**Table of band gap, mean nearest-neighbour distance, surface energy and ionisation energy for films that contain calcium**

The following table contains the calculated band gap, mean nearest-neighbour distance, surface energy and ionisation energy for 12 films that contain calcium. All values were obtained with r2SCAN in VASP.

| crystal | crystal structure | film | band gap (eV) | mean nearest-neighbour distance (Å) | surface energy (J/m²) | ionisation energy (eV) |
|---|---|---|---|---|---|---|
| CaI2(001) | Pnnm | 11.4 Å | 4.01 | 3.0671 | 0.3 | 6.26 |
| CaSe(001) | rock salt | 11.8 Å | 2.68 | 2.9384 | 0.4 | 5.02 |
| CaBr2(001) | rutile | 8.8 Å | 5.03 | 2.8034 | 0.3 | 6.93 |
| CaZn2Sb2(10-11) | P-3m1 | 10.2 Å | 0.69 | 2.7389 | 0.4 | 4.11 |
| CaBrCl(110) | P2/m | 3.5 Å | 4.75 | 2.7239 | 0.3 | 6.70 |
| CaCuSb(11-20) | P6_3/mmc | 8.8 Å | 1.01 | 2.6930 | 0.9 | 4.04 |
| CaCd2P2(11-20) | P-3m1 | 8.6 Å | 1.09 | 2.6590 | 0.8 | 4.48 |
| CaZn2P2(10-11) | P-3m1 | 9.2 Å | 1.30 | 2.4635 | 1.1 | 5.06 |
| CaBe2As2(11-20) | P-3m1 | 7.7 Å | 1.71 | 2.3683 | 0.7 | 4.26 |
| Ca2PbO4(010) | Pbam | 4.9 Å | 2.25 | 2.1810 | 1.3 | 5.17 |
| CaZnF4(001) | I4_1/a | 8.2 Å | 5.80 | 1.9776 | 0.6 | 8.61 |
| CaCN2(11-20) | R-3m | 5.6 Å | 2.92 | 1.5090 | 0.8 | 4.21 |

- In most cases, a larger band gap was accompanied by a higher ionisation energy.
- Compared with CaZn2P2(10-11), CaCN2(11-20) had a larger band gap (2.92 eV against 1.30 eV) but a lower ionisation energy (4.21 eV against 5.06 eV), contrary to the trend.
- The ionisation energy was highest for CaZnF4(001) (8.61 eV) and lowest for CaCuSb(11-20) (4.04 eV).